### Effective electron mass and band gap across crystals that contain chlorine

I ran r2SCAN+rVV10 calculations in VASP for 10 crystals that contain chlorine. The table gives their effective electron mass and band gap. I took structures that had already been relaxed with PBE+D3(BJ).

| crystal | electron mass (mₑ) | band gap (eV) |
|---|---|---|
| NiICl (R3m) | 1.741 | 0.78 |
| In2BrClO2 (Pmm2) | 0.304 | 2.60 |
| HfCl4 (P2/c) | 2.603 | 4.37 |
| MgCdBr2Cl2 (Cm) | 0.400 | 3.95 |
| ScTaCl8 (P2) | 2.857 | 2.35 |
| BiSCl (Pnma) | 0.732 | 2.06 |
| Hf2BrN2Cl (R3m) | 0.905 | 2.29 |
| LaVAs2Cl2 (Pm) | 0.637 | 0.50 |
| SnCl4 (P2/c) | 0.807 | 2.72 |
| ScVAs2Cl2 (Pm) | 5.353 | 0.50 |

Knowing the effective electron mass of a crystal here tells you little about its band gap. Split the table by whether the crystals contain bromine. The 3 that do average 0.536 mₑ in effective electron mass, the others 2.104 mₑ.